Table of birefringence, minimum direct gap and electronic permittivity for crystals that contain magnesium

For 6 crystals that contain magnesium, the table gives the birefringence, minimum direct gap and electronic permittivity as calculated with HLE16. The calculations were run in VASP. The calculations start from structures that were relaxed earlier with r2SCAN.

```
crystal    structure  birefringence, extraordinary less ordinary index  minimum direct gap (eV)  electronic relative permittivity
Mg2GaAuS4      I-42m                                             -0.11                    2.750                              4.36
Mg2GaAgS4      I-42m                                             -0.03                    3.554                              3.87
Mg3ZnTe4       P-43m                                              0.00                    2.833                              4.75
Mg3ZnSe4       P-43m                                              0.00                    3.472                              3.98
Mg3ZnS4        P-43m                                              0.00                    4.469                              3.50
MgTe        wurtzite                                              0.02                    3.410                              4.31
```

As a general tendency, the minimum direct gap and the electronic permittivity move in opposite directions: crystals whose minimum direct gap is larger usually have a lower electronic permittivity. One exception is Mg3ZnTe4 compared with Mg2GaAuS4: its minimum direct gap is larger, 2.833 eV against 2.750 eV, but its electronic permittivity of 4.75 is higher than the 4.36 of Mg2GaAuS4. The series Mg3ZnS4 3.50, Mg3ZnSe4 3.98, Mg3ZnTe4 4.75 differs only in one element, taken further down the same group each time. Along it, the electronic permittivity increases at every step.